Calculated values of mean nearest-neighbour distance, minimum direct gap and energy above the bulk are given below for 13 sheets that contain tin. All were obtained with rev-vdW-DF2 in VASP 6.6.1.

\begin{tabular}{lrrrr}
\hline
crystal & form & mean nearest-neighbour distance (Å) & minimum direct gap (eV) & energy above the bulk (J/m²) \\
\hline
ScSnSbTe4 & single layer & 3.002 & 0.620 & 0.408 \\
SnPbTe2 & single layer & 2.973 & 0.917 & 0.432 \\
SnSb2Te2S2 & single layer & 2.885 & 0.498 & 0.403 \\
Sn2SbS2I3 & single layer & 2.759 & 1.207 & 0.347 \\
Ge2Sn2TeSe3 & 2 layers & 2.710 & 0.556 & 0.498 \\
PbSnS2 & 2 layers & 2.661 & 1.318 & 0.448 \\
HfSn2Se5S & single layer & 2.661 & 0.853 & 0.289 \\
GeSnTeS & 2 layers & 2.658 & 0.262 & 0.507 \\
PtSn2Se5S & single layer & 2.578 & 1.115 & 0.281 \\
GeSn2Se3S3 & 2 layers & 2.569 & 0.376 & 0.310 \\
Ge5Sn3Se5S3 & single layer & 2.559 & 0.998 & 0.467 \\
PtMoSnSe6 & single layer & 2.525 & 0.481 & 0.393 \\
SnPb2O3 & 2 layers & 2.256 & 1.790 & 0.328 \\
\hline
\end{tabular}

The mean nearest-neighbour distance and the energy above the bulk do not appear to be related in any clear way here. The 5 crystals that contain tellurium have a mean energy above the bulk of 0.450 J/m², the others one of 0.358 J/m².